# Calculated electron affinity and ionisation energy of films that contain cadmium

None of the numbers below were measured. The electron affinity and ionisation energy of these 11 films that contain cadmium were calculated with PBEsol in VASP 6.6.1.

| crystal | crystal structure | film | electron affinity (eV) | ionisation energy (eV) |
|---|---|---|---|---|
| Zn2CdSeS2(11-20) | P3m1 | 5.9 Å | 3.9 | 5.871 |
| CaCd2Sb2(10-11) | P-3m1 | 10.6 Å | 3.9 | 4.358 |
| Be2CdHgS4(11-20) | P3m1 | 5.6 Å | 3.9 | 6.006 |
| Cd3Hg2Te5(100) | I-4m2 | 9.2 Å | 4.2 | 5.113 |
| CdAs(010) | Pbca | 11.7 Å | 4.2 | 4.633 |
| CdSnTe2(11-20) | R-3m | 8.7 Å | 4.4 | 4.429 |
| MnCdTeSe(11-20) | R3m | 8.7 Å | 4.5 | 4.744 |
| MgCdS2(110) | P4/mmm | 10.6 Å | 4.5 | 4.897 |
| CdAg2SiTe4(100) | I-42m | 12.5 Å | 4.6 | 5.437 |
| CdSnO3(0001) | R-3 | 20.0 Å | 5.1 | 6.418 |
| MgCd3O4(010) | Amm2 | 8.7 Å | 5.4 | 5.412 |

The 3 crystals that contain sulfur have a mean electron affinity of 4.1 eV, compared with 4.5 eV for the rest. In this table, ionisation energy and electron affinity show no clear connection.